### Computed maximum gap near the Fermi level and maximum atomic spin moment for point defects in crystals that contain oxygen

The table lists maximum gap near the Fermi level and maximum atomic spin moment for 15 point defects in crystals that contain oxygen, all computed with LDA in GPAW. The structures were relaxed with PBEsol beforehand.

```
crystal	crystal structure	defect	max. gap near the Fermi level (eV)	max. spin moment of an atom (μB)
TaVO5	P4/nmm	V vacancy, cell of 27 atoms	0.99	0.65
PbTiO3	P4mm	25% Ga	0.99	0.28
TeSO6	R-3	V-doped, cell of 32 atoms	1.33	0.06
Ti3GeO8	C222	12.5% N	1.43	0.23
HfTiO4	Pmc2_1	12.5% N	1.50	0.27
Li2TaSbO6	R3	Sb vacancy, cell of 39 atoms	1.88	0.58
BaSr2Ti3O9	P-3m1	Ti vacancy (site 1 of 2), cell of 29 atoms	1.90	0.36
ZnSiO3	C2/m	Si vacancy, cell of 29 atoms	2.40	0.60
TiSiO4	P321	Ag-doped, cell of 36 atoms	2.76	0.78
CaH2CClO3	C2/m	Li interstitial, cell of 33 atoms	3.15	0.10
YScTa2O8	P2	W-doped, cell of 24 atoms	3.26	0.59
HfO2	P4_2/nmc	Hf vacancy, cell of 23 atoms	3.53	0.38
SiO2	P1	25% Bi	3.95	0.18
LiBO2	I-42d	25% Zn	5.22	0.10
BeO	wurtzite	Be vacancy, cell of 35 atoms	7.13	0.23
```

In this set, the maximum atomic spin moment shows no clear trend with the maximum gap near the Fermi level. Ag-doped TiSiO4 tops the table in maximum atomic spin moment with 0.78 μB, while V-doped TeSO6 sits at the bottom with 0.06 μB.